The rows hold 17 crystals of space group Cmmm. Their net spin moments per atom are calculated values, obtained with PBEsol in SIESTA. Before these calculations, each structure was relaxed with PBE. The mean atomic mass is not a calculated result. It follows from the formula.

| crystal | mean atomic mass (u) | net moment per atom (μB) |
|---|---|---|
| CoNiPt2 | 126.95 | 0.863 |
| TaVO4 | 49.31 | 0.332 |
| Ba3Ru2SnO9 | 58.46 | 0.274 |
| MnMo | 75.44 | 0.716 |
| FeNi9Pt2 | 81.19 | 0.813 |
| CoNiCu2 | 61.18 | 0.525 |
| HfCrN | 81.50 | 0.261 |
| Fe4Co3Ni | 57.36 | 2.144 |
| Fe5Ni | 56.32 | 2.277 |
| TiV3O8 | 27.39 | 0.250 |
| TaFeS4 | 60.84 | 0.000 |
| RuPbSe4 | 104.03 | 0.000 |
| TiVO4 | 27.13 | 0.167 |
| VCrO4 | 27.82 | 0.498 |
| Fe7Co5Pt2 | 76.84 | 2.097 |
| Fe2CoNi | 57.33 | 1.856 |
| TiNbV2O8 | 30.89 | 0.250 |

Ba3Ru2SnO9 and Fe4Co3Ni match in mean atomic mass (58.46 u, 57.36 u) but not in net spin moment per atom (0.274 μB, 2.144 μB). In this table the net spin moment per atom neither rises nor falls with the mean atomic mass in any clear way. Split the table. The 6 crystals that contain iron average 1.531 μB in net spin moment per atom, the remaining ones 0.376 μB.